Calculated gap between filled and empty levels and defect formation energy of point defects in crystals that contain selenium

Here are the calculated gap between filled and empty levels and defect formation energy of 11 point defects in crystals that contain selenium. Method: PBE+D3(BJ), run in GPAW.

| crystal | crystal structure | defect | gap between filled and empty levels (eV) | defect formation energy (eV) |
|---|---|---|---|---|
| Mo4SeS7 | Cm | Se-on-S antisite (site 2 of 7), cell of 24 atoms | 0.685 | 0.5 |
| SnSeS | P3m1 | Sn-on-Se antisite, cell of 27 atoms | 0.000 | 1.5 |
| Mo2Te2SeS | P3m1 | S vacancy, cell of 23 atoms | 0.000 | 3.8 |
| Ga3InSe2S2 | P3m1 | Se-on-S antisite (next to 3 In), cell of 32 atoms | 0.915 | 0.4 |
| WMo3Se8 | Pmm2 | Se vacancy (site 1 of 4), cell of 23 atoms | 0.220 | 3.2 |
| MoSeS | Cm | Mo vacancy (next to 2 S and 4 Se), cell of 23 atoms | 0.016 | 5.4 |
| Mo2TeSeS2 | P3m1 | Se-on-Te antisite, cell of 24 atoms | 0.348 | −0.8 |
| HfSnSe2S2 | Pm | Hf interstitial, cell of 25 atoms | 0.000 | −3.0 |
| GaIn3Se4 | P3m1 | In-on-Ga antisite, cell of 32 atoms | 0.429 | 0.0 |
| ZrSnSe2S2 | P3m1 | Se-on-S antisite (next to 3 Zr), cell of 24 atoms | 0.329 | 0.5 |
| W3MoSe8 | P-6m2 | Se vacancy (site 1 of 4), cell of 35 atoms | 0.656 | 3.2 |

Sorted by gap between filled and empty levels, the crystals show no clear pattern in defect formation energy. The mean gap between filled and empty levels is 0.110 eV for the 3 crystals that contain tin and 0.409 eV for the rest.